For 18 crystals of two elements, the table gives the maximum zone-centre phonon frequency without LO shift and minimum optical phonon frequency. These values come from calculations with LDA, carried out in VASP.

```
crystal	structure	max. phonon at Γ, no LO shift (cm⁻¹)	min. optical phonon at Γ (cm⁻¹)
CO2	Fd-3m	1405.0	-406.77
Al2Co	Cmmm	479.1	-109.86
PtW	P4/nmm	218.7	51.73
YAg2	cubic Laves	231.3	57.43
SiGe3	R3m	397.1	65.27
In2Au	CdI2 type	150.1	69.84
Pt3Pb	Cu3Au type	161.8	86.22
HfO2	P4_2/mnm	817.9	97.70
CoAg	WC type	244.7	105.56
AgMo3	Pm-3n	240.0	106.80
Ge3N4	P6_3/m	908.6	107.05
CoTe	NiAs type	251.8	109.43
ZrO2	P2_1/c	750.7	117.08
AlRu	P2_13	412.9	119.88
Ga2Pt	antifluorite	173.6	171.65
TiCu	P4/nmm	315.7	187.72
Ti2O3	R-3c	566.0	220.61
WN	WC type	496.3	485.88
```

The highest maximum zone-centre phonon frequency without LO shift in the table belongs to CO2, at 1405.0 cm⁻¹, and the lowest to In2Au, at 150.1 cm⁻¹. If we set the maximum zone-centre phonon frequency without LO shift against the minimum optical phonon frequency, no clear pattern emerges for these crystals. If we separate out the 4 crystals that contain oxygen, their mean maximum zone-centre phonon frequency without LO shift is 884.9 cm⁻¹, against 334.4 cm⁻¹ for the rest.

The negative entries here are not frequencies below zero in any physical sense. They mark imaginary frequencies, which show that this form of the structure is unstable.